Change in volume per atom and distance to the site's neighbours of point defects in crystals that contain carbon

I calculated the change in volume per atom and distance to the site's neighbours of 14 point defects in crystals that contain carbon with PBE, using VASP 6.6.1, and the table lists the results.

| crystal | crystal structure | defect | change in volume (%) | mean distance to neighbours (Å) |
|---|---|---|---|---|
| Hf2Ti2CN | Pm | 12.5% V | -2.3 | 2.1119 |
| HfC | zinc blende | Ga-doped, cell of 32 atoms | -1.1 | 2.1423 |
| MnCO3 | R-3c | Fe-doped, cell of 40 atoms | -0.7 | 2.1704 |
| Si2SnC3 | Imm2 | N-doped, cell of 30 atoms | -0.6 | 1.8418 |
| SiC | P6_3mc | 4.17% P | -0.5 | 1.8303 |
| Si5PbC6 | P3m1 | N-doped, cell of 36 atoms | -0.4 | 1.9530 |
| HfNbC2 | P-6m2 | N-doped, cell of 36 atoms | -0.3 | 2.3751 |
| TaSiC2 | P3m1 | Sb-doped, cell of 32 atoms | 0.4 | 2.1056 |
| Hf5Al2C3 | R-3m | 11.1% B | 0.9 | 2.3312 |
| TiNbAlC | P-3m1 | 25% Zr | 2.1 | 2.2594 |
| TaNbCN | P3m1 | 25% F, −2.4% biaxial strain in the (0001) plane | 2.2 | 2.4402 |
| TaNb4CN4 | P-6m2 | P-doped, cell of 40 atoms | 2.4 | 2.3631 |
| Si3C | P3m1 | Al-doped, cell of 32 atoms | 5.7 | 2.3271 |
| Ca2Si3C | R32 | Cl-doped, cell of 24 atoms | 12.3 | 2.6257 |

A larger distance to the site's neighbours mostly goes with a larger change in volume per atom in this table. Hf2Ti2CN with 12.5% V has a larger distance to the site's neighbours than SiC with 4.17% P (2.1119 Å against 1.8303 Å), yet its change in volume per atom is smaller: -2.3 % against -0.5 %. I also find the tendency broken by Ga-doped HfC and N-doped Si5PbC6. The distance to the site's neighbours of Ga-doped HfC is larger, 2.1423 Å compared with 1.9530 Å for N-doped Si5PbC6, but its change in volume per atom is smaller, at -1.1 % against -0.4 %. Of the crystals listed, Cl-doped Ca2Si3C has the largest distance to the site's neighbours, 2.6257 Å, and SiC with 4.17% P the smallest, 1.8303 Å.